## Density and band gap of selected crystals of space group P6_3/mmc

For 13 crystals of space group P6_3/mmc I calculated density and band gap with MS2. The runs were done in GPAW, and the results are in the table.

\begin{tabular}{lrr}
\hline
crystal & density (g/cm³) & band gap (eV) \\
\hline
CsCuCl3 & 3.74 & 0.00 \\
Zr3Al3C5 & 5.17 & 0.00 \\
CsCuI3 & 5.16 & 0.00 \\
Si & 2.32 & 0.89 \\
RbCl & 2.24 & 5.14 \\
Li3As & 2.52 & 0.87 \\
CuBr & 5.52 & 0.59 \\
LiBC & 2.16 & 1.16 \\
Nb2SiS & 6.35 & 0.00 \\
Li3P & 1.49 & 1.01 \\
Nb2CS & 7.00 & 0.00 \\
Li3Sb & 3.05 & 0.66 \\
Li3Bi & 4.61 & 0.38 \\
\hline
\end{tabular}

Of all entries, Nb2CS has the highest density, at 7.00 g/cm³. Li3P has the lowest, at 1.49 g/cm³. Density and band gap run against each other here: a higher density mostly comes with a smaller band gap. CuBr goes against this: its density is higher than that of CsCuCl3 (5.52 g/cm³ against 3.74 g/cm³), yet its band gap is larger (0.59 eV against 0.00 eV). Another case of this kind concerns RbCl and Li3P. Of the two, RbCl has the higher density, 2.24 g/cm³ as opposed to 1.49 g/cm³, whereas its band gap is larger: 5.14 eV against 1.01 eV for Li3P. In the series Li3P 1.49 g/cm³, Li3As 2.52 g/cm³, Li3Sb 3.05 g/cm³, Li3Bi 4.61 g/cm³, only one element changes, down a group, and density increases each time. Splitting the table, the 5 crystals that contain lithium average 2.77 g/cm³ in density, against 4.69 g/cm³ for all others.